**Crystals of space group Cm that contain sulfur: volume per atom and density**

Below are the volume per atom and density of 9 crystals of space group Cm that contain sulfur. The values are results of PET-OMAD-S calculations carried out with UPET. Values of the mean atomic mass follow from the composition and were not obtained from the calculations.

| crystal | volume per atom (Å³) | density (g/cm³) | mean atomic mass (u) |
|---|---|---|---|
| MgCd2Hg3S6 | 24.61 | 5.865 | 87 |
| CdCu2SnTeS3 | 22.63 | 5.339 | 73 |
| Sc2Ge2Te3S2 | 24.97 | 5.040 | 76 |
| Zn2Cd2HgSe3S2 | 24.32 | 5.853 | 86 |
| Sn4Se3S5 | 24.06 | 5.016 | 73 |
| Ge4TeSeS2 | 22.10 | 5.270 | 70 |
| MgCd3Se2S2 | 25.85 | 4.687 | 73 |
| MgHg3Se2S2 | 26.28 | 6.699 | 106 |
| MgZn3Se2S2 | 21.58 | 4.256 | 55 |

The volume per atom is largest for MgHg3Se2S2 (26.28 Å³) and smallest for MgZn3Se2S2 (21.58 Å³). For most crystals in the table, a larger volume per atom corresponds to a higher mean atomic mass. The trend is broken by MgCd3Se2S2 and Zn2Cd2HgSe3S2. With 25.85 Å³, MgCd3Se2S2 has a larger volume per atom than Zn2Cd2HgSe3S2 with 24.32 Å³, but the mean atomic mass of MgCd3Se2S2 (73 u) is lower than that of Zn2Cd2HgSe3S2 (86 u). Separating the 3 crystals that contain mercury from the others gives mean volumes per atom of 25.07 Å³ and 23.53 Å³, respectively. In the series MgZn3Se2S2 21.58 Å³, MgCd3Se2S2 25.85 Å³, MgHg3Se2S2 26.28 Å³, one element is replaced by the next one down its group, and the volume per atom increases at every step.